## Table of density of states near the Fermi level and work function for films with (110) faces

The table lists density of states near the Fermi level and work function for 9 films with (110) faces. All values are calculated with PBE in SIESTA 5.4.2. Before these calculations, all structures were relaxed with PBEsol.

\begin{tabular}{lrrrr}
\hline
crystal & crystal structure & film & DOS within 0.2 eV of the Fermi level (states/eV per atom) & work function (eV) \\
\hline
TiNb(110) & I4\_1/amd & 9.1 Å & 1.545 & 3.9 \\
Hf2Au(110) & I4/mmm & 9.1 Å & 1.284 & 3.4 \\
TaCo2Mo(110) & Pmmm & 6.5 Å & 1.276 & 4.4 \\
CoNiCu(110) & I4mm & 5.2 Å & 1.171 & 4.6 \\
YNbPd(110) & I4mm & 9.1 Å & 1.070 & 2.7 \\
HfTiSi4(110) & F222 & 8.5 Å & 0.583 & 3.8 \\
Al2CuRu(110) & Cmme & 4.3 Å & 0.509 & 4.5 \\
ZrTi2N3(110) & I4/mmm & 8.7 Å & 0.492 & 2.2 \\
CoAuSb4(110) & P2/m & 12.7 Å & 0.376 & 4.5 \\
\hline
\end{tabular}

No clear link between work function and density of states near the Fermi level appears here. TiNb(110) has the highest density of states near the Fermi level (1.545 states/eV per atom), and CoAuSb4(110) has the lowest density of states near the Fermi level (0.376 states/eV per atom).